# Computed Fermi velocity and density of states near the Fermi level of crystals of space group I4/mmm

The table lists the Fermi velocity and density of states near the Fermi level of 8 crystals of space group I4/mmm, calculated with HSE06 in the unnamed plane-wave code. The crystal structures had been relaxed with r2SCAN before these calculations. Values of the mean atomic mass were taken from the formula of each crystal rather than from the calculations.

| crystal | mean Fermi velocity (×10⁵ m/s) | DOS within 0.2 eV of the Fermi level (states/eV per atom) | mean atomic mass (u) |
|---|---|---|---|
| Nb2W | 6.019 | 0.84 | 123.22 |
| CuAg3 | 15.010 | 0.24 | 96.79 |
| VNi3 | 4.582 | 0.36 | 56.76 |
| Ti2Pd | 5.683 | 0.46 | 67.38 |
| Cu2AgPt | 11.946 | 0.19 | 107.51 |
| NbNi3 | 5.938 | 0.28 | 67.25 |
| TaNi3 | 6.304 | 0.26 | 89.26 |
| NbAu2 | 5.024 | 0.47 | 162.28 |

The Fermi velocity ranged from 4.582 ×10⁵ m/s for VNi3 to 15.010 ×10⁵ m/s for CuAg3. A higher density of states near the Fermi level was, as a rule, accompanied by a lower Fermi velocity.

One deviation concerned Nb2W and VNi3. Although Nb2W had the higher density of states near the Fermi level, with 0.84 states/eV per atom against 0.36 states/eV per atom, its Fermi velocity (6.019 ×10⁵ m/s) was higher than that of VNi3 (4.582 ×10⁵ m/s). The Fermi velocity increased monotonically down the group in the series VNi3 4.582 ×10⁵ m/s, NbNi3 5.938 ×10⁵ m/s, TaNi3 6.304 ×10⁵ m/s.